### Crystals of two elements, calculated band gaps

Calculated with PBEsol+SOC in the unnamed code: band gaps for 9 crystals of two elements. The mean atomic mass is fixed by the formula and is not a result of the runs.

```
crystal	structure	band gap (eV)	mean atomic mass (u)
SrF2	fluorite	6.79	41.9
CdF2	fluorite	2.99	50.1
MgSe	rock salt	1.63	51.6
BaS3	P-42_1m	1.33	58.4
K2Te	antifluorite	1.95	68.6
LaBr3	P6_3/m	2.92	94.7
TlF	Pbcm	2.70	111.7
PtAs2	pyrite	0.27	115.0
InTe	rock salt	0.00	121.2
```

The largest band gap belongs to SrF2 (6.79 eV), the smallest band gap to InTe (0.00 eV). A higher mean atomic mass generally goes with a smaller band gap here, though not in every case. One exception: the mean atomic mass of LaBr3 is higher than that of MgSe, 94.7 u against 51.6 u, yet its band gap, 2.92 eV, is larger than 1.63 eV. For the 3 crystals that contain fluorine, mean band gap is 4.16 eV. For all others it is 1.35 eV.